In this section we look at 15 crystals that contain indium, whose volume per atom and density were calculated with MACE-MPA-0 in MACE 0.3.16 and are given in the table below. The mean atomic mass listed in the table follows from the formula of each crystal and does not depend on the calculations.

| crystal | structure | mean atomic mass (u) | volume per atom (Å³) | density (g/cm³) |
|---|---|---|---|---|
| InBO3 | R-3c | 34.73 | 10.9 | 5.3 |
| Zn4AlInO7 | P6_3/mmc | 39.64 | 12.0 | 5.5 |
| ZnInSiN3 | Cc | 41.72 | 12.2 | 5.7 |
| ScGa2InO6 | Cm | 39.52 | 12.4 | 5.3 |
| YGaInN3 | P3m1 | 52.58 | 12.5 | 7.0 |
| ZrInN2 | P4/nmm | 58.51 | 12.9 | 7.5 |
| Zr2InAgO6 | I-42m | 50.11 | 13.5 | 6.2 |
| AlIn3N4 | Pc | 53.43 | 14.5 | 6.1 |
| NbInPb2O6 | Amm2 | 71.81 | 15.2 | 7.9 |
| In3Cu2Ag5 | Pm | 101.09 | 19.3 | 8.7 |
| In2NiAu | P2/m | 121.33 | 20.4 | 9.9 |
| AlGa2InAsP3 | Cm | 56.14 | 22.8 | 4.1 |
| AlIn3P4 | Cm | 61.92 | 25.0 | 4.1 |
| AlIn2BSb4 | Cm | 94.31 | 29.9 | 5.2 |
| In2BrCl | P4/mmm | 86.25 | 31.0 | 4.6 |

The volume per atom is largest for In2BrCl, where it reaches 31.0 Å³, and smallest for InBO3, where it comes to 10.9 Å³. We can see a general tendency here: where the volume per atom is larger, the mean atomic mass is mostly higher as well. The tendency does not hold for AlGa2InAsP3 and NbInPb2O6. With a larger volume per atom (22.8 Å³ against 15.2 Å³), AlGa2InAsP3 still has a lower mean atomic mass (56.14 u against 71.81 u).